Below are 18 crystals that contain phosphorus with their estimated Vickers hardness and density. Every value comes from a GFN1-xTB calculation in tblite 0.8.0.

```
crystal        structure  estimated Vickers hardness (GPa)  density (g/cm³)
GaInAsP            P-4m2                              3.96            4.915
Ga8Sb2As3P3           Pm                              4.44            4.724
B3AsP2            Cmc2_1                             20.38            3.797
Ga2InP3             Imm2                              5.37            4.108
Al5As4P             Imm2                              4.52            3.583
B4AsP3              Amm2                             20.15            3.576
Al2Ga5InSb2P6       Fmm2                              4.75            4.147
Al2Ga2AsP3          Amm2                              5.13            3.403
Ga5SbAs2P2           R3m                              4.05            4.666
Al4GaInP6           C222                              5.22            2.962
In3AsP2           C222_1                              3.20            4.929
B3PN2             Cmc2_1                             36.14            3.273
Al3GaAs2P2            Pm                              5.12            3.454
Al5GaAsP5           Pmm2                              5.41            2.788
Al2Ga4As3P3           Pm                              4.90            3.982
AlGaIn3P5             Cm                              4.69            4.081
Al3Ga3AsP5            Cm                              5.26            3.271
Ga5SbAs3P            R3m                              3.92            4.891
```

In general, the estimated Vickers hardness is lower where the density is higher, though not in every case. Compare B3AsP2 with Al4GaInP6: a higher density for B3AsP2 (3.797 g/cm³ against 2.962 g/cm³) comes with a higher estimated Vickers hardness (20.38 GPa against 5.22 GPa). B3PN2 and Al3Ga3AsP5 have nearly the same density, 3.273 g/cm³ and 3.271 g/cm³, but clearly different estimated Vickers hardnesses: 36.14 GPa and 5.26 GPa.